Here are distance to the site's neighbours and change in volume per atom for 13 lead-doped crystals. All values come from PET-OMat-S calculations run in UPET.

```
crystal    crystal structure                      defect  mean distance to neighbours (Å)  change in volume (%)
TaAlCo2              Heusler  Pb-doped, cell of 32 atoms                           2.6810                   2.2
Ga3In2Sb5                R3m  Pb-doped, cell of 30 atoms                           2.9461                   1.1
NbAu3Te4               P-43m  Pb-doped, cell of 32 atoms                           3.0498                   5.2
ScBiTeO2                I4mm  Pb-doped, cell of 25 atoms                           2.4866                   0.6
YAgF4                   R-3m  Pb-doped, cell of 24 atoms                           2.5195                   0.0
Si6GeC5                 P31m  Pb-doped, cell of 36 atoms                           2.2835                   3.0
LuInAu2              Heusler  Pb-doped, cell of 32 atoms                           3.0925                   1.1
ZrN                rock salt  Pb-doped, cell of 32 atoms                           2.4739                   2.8
AlIn2SbP2              I-4m2  Pb-doped, cell of 30 atoms                           2.8165                   1.1
Cu2ZnSnS4                I-4  Pb-doped, cell of 32 atoms                           2.7717                   3.8
Na5AuSO2              P4/mmm  Pb-doped, cell of 36 atoms                           2.2202                   0.5
NaAuTe              P6_3/mmc  Pb-doped, cell of 24 atoms                           3.0783                   3.1
InBi             zinc blende  Pb-doped, cell of 32 atoms                           3.0823                   0.8
```

There is no obvious pattern linking change in volume per atom to distance to the site's neighbours among these crystals. Pb-doped NbAu3Te4 comes out with the largest change in volume per atom, 5.2 %. The smallest change in volume per atom belongs to Pb-doped YAgF4, at 0.0 %.